# Calculated values: density of states near the Fermi level and Fermi velocity of crystals that contain copper

This table gives calculated density of states near the Fermi level and Fermi velocity for 9 crystals that contain copper. The calculations used PBE and were run in CP2K 2026.2. Unlike the other columns, the mean atomic mass is derived from the formula rather than from the calculations.

```
crystal   structure  DOS within 0.2 eV of the Fermi level (states/eV per atom)  mean Fermi velocity (×10⁵ m/s)  mean atomic mass (u)
CuW2       fluorite                                                        0.9                             4.5                143.74
TiCu2Ag       F-43m                                                        0.9                             3.1                 70.71
CuAu           Pmmn                                                        0.3                            10.2                130.26
Al2NiCu        P2/m                                                        0.4                             6.6                 44.05
GaNiCuPd      F-43m                                                        0.5                             5.5                 74.60
InCuAgPt       Pmmm                                                        0.4                             7.0                120.33
NbCo2Cu      P4/mmm                                                        0.7                             1.7                 68.58
GaNiCuAg      F-43m                                                        0.4                             7.7                 74.96
InCu2Au       F-43m                                                        0.3                            12.4                109.72
```

Values of the Fermi velocity extend from 12.4 ×10⁵ m/s in the case of InCu2Au to 1.7 ×10⁵ m/s in the case of NbCo2Cu. Across the table, the Fermi velocity is usually lower where the density of states near the Fermi level is higher. The tendency does not hold for CuW2 and NbCo2Cu: CuW2 has the higher density of states near the Fermi level of the two, 0.9 states/eV per atom against 0.7 states/eV per atom, but its Fermi velocity, 4.5 ×10⁵ m/s, is higher than that of NbCo2Cu, 1.7 ×10⁵ m/s.